Tabulated elastic constant C44 and lattice parameter a of crystals with the fcc structure

The table below lists the elastic constant C44 and lattice parameter a of 9 crystals with the fcc structure, calculated with vdW-DF-cx in VASP.

```
crystal	C44 (GPa)	a (Å)
Rh	208.37	3.78
Cu	87.93	3.58
Al	37.17	4.03
Ir	280.27	3.85
Co	159.91	3.47
In	11.12	4.70
Pt	75.49	3.93
Ni	141.94	3.47
Pd	74.94	3.88
```

In general, a higher elastic constant C44 goes with a smaller lattice parameter a, although the trend is not strict. The trend does not hold for Ir and Ni. Although the elastic constant C44 of Ir is higher, at 280.27 GPa compared with 141.94 GPa, its lattice parameter a is larger: 3.85 Å against 3.47 Å. Among these crystals, Ir has the highest elastic constant C44, at 280.27 GPa, and In the lowest, at 11.12 GPa.